Listed below are 14 point defects in crystals that contain aluminium together with their defect formation energy and maximum shift of a host atom. These quantities were computed with SevenNet-0, and the calculations were run in SevenNet.

```
crystal	crystal structure	defect	defect formation energy (eV)	max. shift of a host atom (Å)
Al2O3	R-3c	O vacancy, cell of 39 atoms	8.150	0.253
ScAl2GaO6	R3	Ga vacancy, cell of 39 atoms	8.045	0.193
Hf3Al4C6	R-3m	Hf vacancy (site 2 of 2), cell of 51 atoms	7.882	0.093
AlGaO3	R32	O vacancy (site 1 of 2), cell of 39 atoms	5.284	0.369
AlGa2P3	I-4m2	P vacancy (next to 2 Al and 2 Ga), cell of 29 atoms	3.068	0.383
Al6GaAs6P	Cm	Al vacancy (site 2 of 6), cell of 27 atoms	2.751	0.287
AlCu3	Pmmn	Al vacancy, cell of 31 atoms	1.885	0.058
TiAl2	I4_1/amd	Ti vacancy, cell of 23 atoms	1.802	0.089
ScAlN2	R-3m	H interstitial, cell of 29 atoms	1.623	0.157
Al4CuRu	R-3m	Al-on-Ru antisite, cell of 24 atoms	1.030	0.193
Al2Pd	antifluorite	N interstitial, cell of 49 atoms	1.001	0.390
Al8Co3	C2/m	Al vacancy (site 4 of 4), cell of 32 atoms	-0.873	1.236
AlGaIn2N4	P3m1	Ga-on-In antisite (site 2 of 2), cell of 32 atoms	-1.214	0.155
Al2GaInN4	P-42m	Ga-on-In antisite, cell of 32 atoms	-1.546	0.136
```

Among the crystals in the table, the O vacancy in Al2O3 has the highest defect formation energy, at 8.150 eV, and the Ga-on-In antisite in Al2GaInN4 has the lowest defect formation energy, at -1.546 eV. The values given here reveal no systematic dependence of the defect formation energy on the maximum shift of a host atom.

The defect energies apply to neutral defects and are referenced to atoms exchanged with the pure elements.